**Work function, mean nearest-neighbour distance and surface energy of films with (11-20) faces that contain platinum from calculation**

The table below lists the work function, mean nearest-neighbour distance and surface energy of 17 films with (11-20) faces that contain platinum, all of which were calculated with PBEsol in the unnamed code.

```
crystal            crystal structure    film  work function (eV)  mean nearest-neighbour distance (Å)  surface energy (J/m²)
SrZnGaPt(11-20)                  R3m  10.9 Å                 3.6                                2.654                  0.999
Ni6Pt(11-20)                    R-3m   6.4 Å                 4.8                                2.372                  2.421
Ti2Pt2SiGe(11-20)                R3m   6.2 Å                 4.3                                2.467                  2.227
MnFeNiPt(11-20)                  R3m   6.7 Å                 4.5                                2.446                  2.277
CoPt(11-20)                  WC type   5.4 Å                 5.0                                2.439                  2.443
Ni4PdPt2(11-20)                  R3m   5.3 Å                 5.0                                2.426                  2.287
Al6Ni2CuPt(11-20)               P3m1   4.1 Å                 4.7                                2.442                  1.651
SrPt2Si(11-20)                P6_222  10.3 Å                 3.8                                2.491                  1.450
PtTeSe(11-20)                   P3m1   9.8 Å                 4.8                                2.496                  0.947
BaZnGaPt(11-20)                  R3m   8.8 Å                 3.1                                2.684                  0.834
AuPt(11-20)                  WC type   9.7 Å                 5.3                                2.686                  1.643
Co2Ni2Pt(11-20)                  R3m   5.1 Å                 4.7                                2.366                  2.434
YGaPt2(11-20)               P6_3/mmc  10.8 Å                 4.0                                2.647                  1.487
Sc4GaPt3(11-20)                 R-3m   9.3 Å                 3.7                                2.708                  1.302
Al4CuPt(11-20)                  R-3m   8.2 Å                 4.5                                2.466                  1.498
Mg2PtSn(11-20)              P6_3/mmc  11.5 Å                 4.1                                2.679                  0.918
Al6NiPt3(11-20)                 P3m1   6.2 Å                 4.7                                2.476                  1.647
```

The surface energy spans a range from 0.834 J/m² for BaZnGaPt(11-20) up to 2.443 J/m² for CoPt(11-20). Crystals with a larger mean nearest-neighbour distance tend to have a lower surface energy, although the trend is not strict. Not all crystals follow the trend, as AuPt(11-20) and PtTeSe(11-20) show. The mean nearest-neighbour distance is larger for AuPt(11-20) (2.686 Å versus 2.496 Å), but the surface energy of AuPt(11-20), 1.643 J/m², is higher than that of PtTeSe(11-20), 0.947 J/m². Splitting the table into the 6 crystals that contain nickel and the rest, we obtain mean surface energy values of 2.119 J/m² and 1.432 J/m², respectively. Ti2Pt2SiGe(11-20) and Al4CuPt(11-20) have nearly the same mean nearest-neighbour distance, 2.467 Å and 2.466 Å, but clearly different values of surface energy, namely 2.227 J/m² and 1.498 J/m².